# Point defects in crystals that contain oxygen: calculated maximum gap near the Fermi level and maximum atomic spin moment

In a series of unnamed-code calculations with r2SCAN+D3(BJ), the maximum gap near the Fermi level and maximum atomic spin moment were determined for 9 point defects in crystals that contain oxygen, and the table summarizes the outcome. All calculations start from crystal structures that had been relaxed beforehand with PBE.

| crystal | crystal structure | defect | max. gap near the Fermi level (eV) | max. spin moment of an atom (μB) |
|---|---|---|---|---|
| Si2GeO6 | C2 | 16.7% N | 2.612 | 0.581 |
| NbBiO4 | Pnna | N-doped, cell of 48 atoms | 1.589 | 0.646 |
| Ag2O3 | Fdd2 | Ag vacancy, cell of 29 atoms | 0.225 | 1.008 |
| La2O3 | P-3m1 | P-doped, cell of 30 atoms | 2.571 | 0.451 |
| TiZnO3 | Pna2_1 | Al-doped, cell of 40 atoms | 3.085 | 0.182 |
| Mg2As2O7 | C2/m | Si-doped, cell of 33 atoms | 3.375 | 0.361 |
| Sr2TiSnO6 | I4/m | Sr vacancy, cell of 29 atoms | 3.297 | 0.155 |
| HfTiO4 | Cm | Hf vacancy (site 2 of 2), cell of 35 atoms | 1.904 | 0.677 |
| HfCdO3 | Cm | Hf vacancy (7-fold site), cell of 29 atoms | 1.971 | 0.490 |

The maximum gap near the Fermi level spans a range from 0.225 eV for the Ag vacancy in Ag2O3 up to 3.375 eV for Si-doped Mg2As2O7. As a rule, though not without exceptions, the crystals with a larger maximum atomic spin moment are those with a smaller maximum gap near the Fermi level. An exception to the trend appears when Si2GeO6 with 16.7% N is compared with P-doped La2O3. The maximum atomic spin moment of Si2GeO6 with 16.7% N, 0.581 μB, is larger than that of P-doped La2O3, 0.451 μB, and still its maximum gap near the Fermi level is larger, 2.612 eV against 2.571 eV.